Band gaps of crystals that contain scandium

For 8 crystals that contain scandium, we calculated the band gaps with r2SCAN, using GPAW 26.7.0. The results are collected in the table below. All structures used here were relaxed beforehand with PBE. The mean atomic mass in the table is not a result of the calculations but follows directly from the formula.

```
crystal     structure  band gap (eV)  mean atomic mass (u)
ScAl5N6            R3           4.43                    22
RbScFeN2        P-4m2           0.00                    43
ScCu        CsCl type           0.00                    54
LuScTa2O8          P2           4.52                    59
ScZn2Ru       Heusler           0.00                    69
ScZn2CuSe4      I-42m           1.58                    69
ScRu3C          Pm-3m           0.00                    72
ScAlSb2          P3m1           1.23                    79
```

The data give no clear sign that the mean atomic mass depends on the band gap.